Calculated values of volume per atom and minimum direct gap are tabulated for 15 crystals that contain lanthanum. The method is PBEsol and the program VASP.

<table>
<tr><th>crystal</th><th>structure</th><th>volume per atom (Å³)</th><th>minimum direct gap (eV)</th></tr>
<tr><td>NaLaPb2O6</td><td>I-42m</td><td>14.42</td><td>0.1</td></tr>
<tr><td>LaScInN3</td><td>I4mm</td><td>14.18</td><td>0.3</td></tr>
<tr><td>La2NiHgO6</td><td>R-3</td><td>12.87</td><td>1.0</td></tr>
<tr><td>CsLaAsCl</td><td>R3m</td><td>34.70</td><td>1.5</td></tr>
<tr><td>NaLaSn2O6</td><td>I-42m</td><td>12.88</td><td>2.0</td></tr>
<tr><td>LaCuSe2</td><td>R-3m</td><td>32.57</td><td>2.2</td></tr>
<tr><td>CsLaS2</td><td>R-3m</td><td>31.52</td><td>2.5</td></tr>
<tr><td>La2AlBO6</td><td>P4/mmm</td><td>10.00</td><td>3.0</td></tr>
<tr><td>LaSc3O6</td><td>P3m1</td><td>12.15</td><td>3.5</td></tr>
<tr><td>NaLaHf2O6</td><td>Amm2</td><td>13.49</td><td>3.9</td></tr>
<tr><td>La2O3</td><td>Pbcn</td><td>16.78</td><td>3.9</td></tr>
<tr><td>LaClO</td><td>P4/nmm</td><td>18.89</td><td>4.0</td></tr>
<tr><td>BaLa2Cl8</td><td>C2/m</td><td>26.14</td><td>4.1</td></tr>
<tr><td>LaH3C3O6</td><td>R3m</td><td>10.47</td><td>4.1</td></tr>
<tr><td>LaB3O6</td><td>C2/c</td><td>10.42</td><td>5.0</td></tr>
</table>

The minimum direct gap and the volume per atom appear unrelated for these crystals. Bear in mind that some of these crystals exist only on paper, and calculations like these cannot tell whether all of them can be made.